**Point defects in crystals that contain nitrogen: computed change in volume per atom, distance to the site's neighbours and substitution energy**

Listed are 9 point defects in crystals that contain nitrogen with their change in volume per atom, distance to the site's neighbours and substitution energy, all calculated with PBEsol as implemented in the unnamed plane-wave code.

```
crystal	crystal structure	defect	change in volume (%)	mean distance to neighbours (Å)	substitution energy (eV)
Hf3Ti3C2N4	Cm	Pb-doped, cell of 36 atoms	3.656	2.4104	7.646
Sc2GaIn2N5	R3m	S-doped, cell of 40 atoms	2.728	2.4403	1.527
AlN	zinc blende	O-doped, cell of 54 atoms	-0.113	1.9619	-0.942
Ti2N	I4_1/amd	F-doped, cell of 30 atoms	0.353	2.1368	1.275
BaHfN2	P4/nmm	In-doped, cell of 32 atoms	0.355	2.2592	5.757
Si3N4	P31c	Zn-doped, cell of 28 atoms	2.465	1.9141	6.448
HfTi2CN2	Imm2	Mo-doped, cell of 30 atoms	0.203	2.2060	2.463
CdCN2	R-3m	Al-doped, cell of 32 atoms	-3.013	2.0410	-1.403
HfN	rock salt	Sb-doped, cell of 54 atoms	1.039	2.3122	7.234
```

The changes in volume per atom span -3.013 % (Al-doped CdCN2) to 3.656 % (Pb-doped Hf3Ti3C2N4). Crystals with a larger change in volume per atom mostly have a higher substitution energy as well, though not without exception. The tendency does not hold for S-doped Sc2GaIn2N5 and In-doped BaHfN2. With a larger change in volume per atom (2.728 % against 0.355 %), S-doped Sc2GaIn2N5 still has a lower substitution energy (1.527 eV against 5.757 eV). The defects are neutral, and their energies are for atoms exchanged with the pure elements.